For 19 point defects in crystals that contain iron we calculated the change in volume per atom, density of states near the Fermi level and distance to the site's neighbours with r2SCAN in VASP 6.6.1, and the results are in the table below.

```
crystal	crystal structure	defect	change in volume (%)	DOS within 0.4 eV of the Fermi level (states/eV per atom)	mean distance to neighbours (Å)
Fe2O3	R-3c	8.33% P	1.4	0.344	2.24
Zr2Fe	I4/mcm	25% Mn	0.3	1.049	2.74
BaAl9Fe2	P6/mmm	25% Au	3.1	0.330	2.61
Sc6FeSb2	P-62m	Sn-doped, cell of 27 atoms	0.2	0.876	3.04
Fe2As	P4/nmm	Pt-doped, cell of 24 atoms	2.1	0.571	2.66
FeTe2	Pnnm	25% Co	0.8	0.543	2.58
Ba2NbFeO6	P4/mmm	4.17% Cl	4.8	0.180	2.44
LaFe4P12	Im-3	25% Al	5.0	0.094	2.47
Fe5SiB2	I4/mcm	Al-doped, cell of 32 atoms	3.2	0.546	2.32
FeCO3	R-3c	25% B	-1.1	0.499	1.37
BaFe2As2	I4/mmm	Ca-doped, cell of 25 atoms	-2.2	0.751	3.65
Fe2B	I4/mcm	Co-doped, cell of 24 atoms	-0.5	0.483	2.50
Ba2FeWO6	Fm-3m	Ni-doped, cell of 40 atoms	-0.1	0.201	2.11
LiFeP	P4/nmm	12.5% Cu	-2.2	0.553	2.70
AlFe3	Fm-3m	12.5% Pb	2.4	0.756	2.62
GaFe3	Cu3Au type	Sn-doped, cell of 32 atoms	1.9	0.459	2.65
Fe	bcc	3.12% Pd	1.1	0.705	2.54
FeCo	CsCl type	12.5% Sc	4.1	0.423	2.56
Fe11Si5	Pm-3m	20% Sb	10.5	0.633	2.61
```

On the whole, the distance to the site's neighbours and the density of states near the Fermi level go up together: a larger distance to the site's neighbours tends to come with a higher density of states near the Fermi level. BaAl9Fe2 with 25% Au and Al-doped Fe5SiB2 go the other way. Although the distance to the site's neighbours of BaAl9Fe2 with 25% Au (2.61 Å) is larger than that of Al-doped Fe5SiB2 (2.32 Å), the density of states near the Fermi level of BaAl9Fe2 with 25% Au (0.330 states/eV per atom) is lower than that of Al-doped Fe5SiB2 (0.546 states/eV per atom). Crystals that contain oxygen (4 of them) have a mean density of states near the Fermi level of 0.306 states/eV per atom, compared with 0.585 states/eV per atom for the others.